The elastic constant C44, Poisson's ratio and elastic constant C11 of crystals of space group P-6

Here we collect calculated values of the elastic constant C44, Poisson's ratio and elastic constant C11 for 17 crystals of space group P-6. Every value comes from SevenNet-0 calculations run in SevenNet. A word of caution: calculations like these cannot establish that every crystal listed can be made, and some exist only on paper.

| crystal | C44 (GPa) | Poisson's ratio | C11 (GPa) |
|---|---|---|---|
| Ba2ZnS3 | 6.8 | 0.34 | 46.00 |
| Co3Pd3Si2Ge | 57.9 | 0.37 | 239.30 |
| TiTa2Nb2MoN6 | 91.5 | 0.40 | 288.00 |
| TaNbVN3 | 69.7 | 0.40 | 284.54 |
| Ge3Sn3N8 | 42.1 | 0.33 | 177.06 |
| TiTaVN3 | 57.0 | 0.38 | 334.47 |
| Hf2Co12P7 | 68.2 | 0.38 | 295.10 |
| Ti6GaBSb | 54.3 | 0.36 | 189.70 |
| Ta2NbN3 | 107.3 | 0.38 | 341.41 |
| Ti3Co3Si2Ge | 66.7 | 0.36 | 219.85 |
| ZrTaVN3 | 48.1 | 0.39 | 275.97 |
| Ba2MgS3 | 10.3 | 0.30 | 69.75 |
| Hf3Ge3N8 | 34.5 | 0.39 | 181.65 |
| Ta2Co12P7 | 57.7 | 0.40 | 271.47 |
| LaSmCl6 | 25.4 | 0.28 | 44.04 |
| HfWN2 | 52.6 | 0.41 | 270.98 |
| Zr3Co3SiGe2 | 72.8 | 0.35 | 205.31 |

The Poisson's ratio and the elastic constant C11 tend to rise together: a higher Poisson's ratio mostly goes with a higher elastic constant C11. The trend does not hold for HfWN2 and Ta2NbN3. Although the Poisson's ratio of HfWN2 is higher (0.41 against 0.38), its elastic constant C11 of 270.98 GPa is lower than the 341.41 GPa of Ta2NbN3. Compare also Ta2Co12P7 with TiTaVN3. Of the two, Ta2Co12P7 has the higher Poisson's ratio, 0.40 as opposed to 0.38, and yet the lower elastic constant C11, 271.47 GPa as opposed to 334.47 GPa. Averaged over the 6 crystals that contain tantalum, the Poisson's ratio is 0.39. For the remaining crystals it is 0.35.